## Linear thermal expansion coefficient at 300 K, maximum zone-centre phonon frequency without LO shift, Young's modulus and elastic constant C33 across crystals that contain gallium

For 9 crystals that contain gallium, linear thermal expansion coefficient at 300 K, maximum zone-centre phonon frequency without LO shift, Young's modulus and elastic constant C33 were calculated with PBEsol using VASP 6.6.1. The results are tabulated below.

| crystal | structure | linear thermal expansion at 300 K (×10⁻⁶/K) | max. phonon at Γ, no LO shift (cm⁻¹) | Young's modulus (GPa) | C33 (GPa) |
|---|---|---|---|---|---|
| GaSb | R-3m | 7.14 | 241.1 | 72.2 | 102 |
| GaCuSe2 | I-42d | 7.80 | 243.3 | 80.5 | 96 |
| Ga3Sb2As | I-4m2 | 6.60 | 237.5 | 82.6 | 87 |
| AlGa2As3 | I-4m2 | 5.44 | 372.6 | 104.7 | 109 |
| Ga2HgS4 | I-4 | 8.72 | 359.2 | 57.9 | 61 |
| Ga3InP4 | I-42m | 4.65 | 380.9 | 116.7 | 121 |
| Ga3AlAs4 | P-4m2 | 5.62 | 375.8 | 105.6 | 108 |
| SrGa2H2 | P-3m1 | 18.08 | 1385.5 | 107.9 | 68 |
| GaInAs2 | R3m | 6.22 | 245.5 | 81.0 | 122 |

The maximum zone-centre phonon frequency without LO shift is highest for SrGa2H2, at 1385.5 cm⁻¹, and lowest for Ga3Sb2As, at 237.5 cm⁻¹. A higher maximum zone-centre phonon frequency without LO shift generally goes with a higher Young's modulus in this set. Against this tendency, Ga2HgS4 has a higher maximum zone-centre phonon frequency without LO shift than Ga3Sb2As (359.2 cm⁻¹ against 237.5 cm⁻¹) and still a lower Young's modulus (57.9 GPa against 82.6 GPa).